We ran revPBE calculations in GPAW for 15 crystals of three elements, and the table gives their minimum direct gap and effective electron mass. Mean atomic masses are listed for reference. They follow from the formula alone.

```
crystal                minimum direct gap (eV)  mean atomic mass (u)  electron mass (mₑ)
AlInO3 (R-3c)                            1.983                 37.96                0.26
NaGaF4 (I-4m2)                           4.425                 28.12                0.67
GaInO3 (R3c)                             1.429                 46.51                0.16
ZrGeO4 (P-4m2)                           0.979                 37.98                0.26
LiInTe2 (P-4m2)                          0.855                 94.24                0.14
NaCoO2 (R-3m)                            0.987                 28.48                1.19
ScAuF4 (R-3m)                            0.906                 52.99                0.74
InBN2 (P3m1)                             0.769                 38.41                0.16
YHSe (P-6m2)                             1.978                 56.30                0.27
ScInN2 (P3m1)                            1.371                 46.95                0.20
BiHS (P4/nmm)                            1.464                 80.68                0.18
Y2MgTe4 (P-6m2)                          1.223                101.79                1.06
KNbS3 (R3m)                              1.381                 45.64                0.50
LiZnAs (half-Heusler)                    0.482                 49.08                0.04
ScAuC (P6_3mc)                           0.430                 84.65                0.40
```

Of all entries, NaCoO2 has the largest effective electron mass (1.19 mₑ) and LiZnAs the smallest effective electron mass (0.04 mₑ). The minimum direct gaps do not follow the effective electron masses in any recognisable pattern. A mean effective electron mass of 0.18 mₑ holds for the 5 crystals that contain indium, compared with 0.53 mₑ for the others.